**Computed mean nearest-neighbour distance and band gap across crystals of space group Cc**

The table below lists mean nearest-neighbour distance and band gap for 7 crystals of space group Cc, all calculated at the GFN1-xTB level with tblite 0.8.0.

```
crystal   mean nearest-neighbour distance (Å)  band gap (eV)
Cu3I2Br                                2.5999            2.5
Si3Ge4Sn                               2.4648            0.2
SiGe3                                  2.4324            0.0
Si2PbN4                                1.7981            1.5
Si2GeN4                                1.7797            3.5
TiSi2N4                                1.7631            1.1
SiC3                                   1.6722            2.3
```

At 2.5999 Å, the mean nearest-neighbour distance of Cu3I2Br is the largest in the set, while SiC3 comes lowest with 1.6722 Å. Across these crystals, mean nearest-neighbour distance does not follow band gap in any obvious way.